We calculated the band gaps of 14 crystals that contain fluorine with r2SCAN in GPAW 26.7.0. The table reports the results. The structures used here come from an earlier relaxation with PBE. No calculation enters the mean atomic mass. It is derived from the formula of each crystal.

```json
[
  {"crystal": "Cs2Pb2Cl5F", "structure": "Amm2", "band gap (eV)": 2.866, "mean atomic mass (u)": 87.65},
  {"crystal": "VF2", "structure": "rutile", "band gap (eV)": 1.514, "mean atomic mass (u)": 29.65},
  {"crystal": "Cs2NaBiF6", "structure": "Fm-3m", "band gap (eV)": 5.495, "mean atomic mass (u)": 61.18},
  {"crystal": "FeF2", "structure": "rutile", "band gap (eV)": 1.036, "mean atomic mass (u)": 31.28},
  {"crystal": "InF3", "structure": "R-3c", "band gap (eV)": 4.895, "mean atomic mass (u)": 42.95},
  {"crystal": "Cs2HfF6", "structure": "P-3m1", "band gap (eV)": 8.055, "mean atomic mass (u)": 62.03},
  {"crystal": "KMgF3", "structure": "cubic perovskite", "band gap (eV)": 7.928, "mean atomic mass (u)": 24.08},
  {"crystal": "MgF2", "structure": "Imma", "band gap (eV)": 7.264, "mean atomic mass (u)": 20.77},
  {"crystal": "ZrNiF6", "structure": "Fm-3m", "band gap (eV)": 3.322, "mean atomic mass (u)": 32.99},
  {"crystal": "LuScF6", "structure": "P-3m1", "band gap (eV)": 6.146, "mean atomic mass (u)": 41.74},
  {"crystal": "K2GaAgF6", "structure": "Fm-3m", "band gap (eV)": 2.697, "mean atomic mass (u)": 36.98},
  {"crystal": "HfSn3F10", "structure": "Pmmm", "band gap (eV)": 2.494, "mean atomic mass (u)": 51.76},
  {"crystal": "Sr3CdF8", "structure": "Pm-3m", "band gap (eV)": 5.435, "mean atomic mass (u)": 43.94},
  {"crystal": "LiCuBrF", "structure": "R3m", "band gap (eV)": 1.123, "mean atomic mass (u)": 42.35}
]
```

No clear trend links the mean atomic mass to the band gap here.